Listed below are 9 crystals of space group P3m1 with their band gaps, calculated in Elk at the PBE level. The mean atomic mass follows from the chemical formula and is not a result of the calculations.

\begin{tabular}{lrr}
\hline
crystal & band gap (eV) & mean atomic mass (u) \\
\hline
CuAuSnBi & 0.00 & 147.05 \\
CuAuSnSb & 0.00 & 125.25 \\
YGaSb2 & 0.18 & 100.54 \\
Ga2InSbAs2 & 0.00 & 87.64 \\
Ga3As2P & 0.51 & 65.00 \\
Al2GaAs3 & 0.94 & 58.08 \\
CaAl2GaAs & 0.00 & 47.74 \\
AlGa5P6 & 1.37 & 46.79 \\
YGaN2 & 0.86 & 46.66 \\
\hline
\end{tabular}

Crystals with a higher mean atomic mass tend to have a smaller band gap. Compared with CaAl2GaAs, YGaSb2 has a higher mean atomic mass (100.54 u against 47.74 u) but a band gap that is larger (0.18 eV against 0.00 eV). This pair runs against the tendency. A mean band gap of 0.06 eV is found for the 3 crystals that contain antimony, compared with 0.61 eV for the rest.

The band gaps here come from PBE, which usually underestimates them compared with measurement.